This table brings together 6 point defects in crystals that contain gallium and reports their change in volume per atom and maximum gap near the Fermi level, which we compute with PBE in Quantum ESPRESSO 7.5.

| crystal | crystal structure | defect | change in volume (%) | max. gap near the Fermi level (eV) |
|---|---|---|---|---|
| Ga3AlN4 | Pm | O-doped, cell of 32 atoms | 1.46 | 1.973 |
| AlGaIn2O6 | R3 | Zr-doped, cell of 40 atoms | 3.78 | 1.807 |
| Ga2O3 | R-3c | 12.5% Ge | 2.43 | 1.793 |
| GaN | zinc blende | P-doped, cell of 32 atoms | 3.98 | 1.169 |
| GaP | I-4m2 | 25% Sn, +2.4% biaxial strain in the (001) plane | 5.47 | 0.732 |
| GaCuO2 | P6_3/mmc | Mn-doped, cell of 32 atoms | 0.59 | 0.269 |

In this set, the change in volume per atom does not follow the maximum gap near the Fermi level in any recognizable way.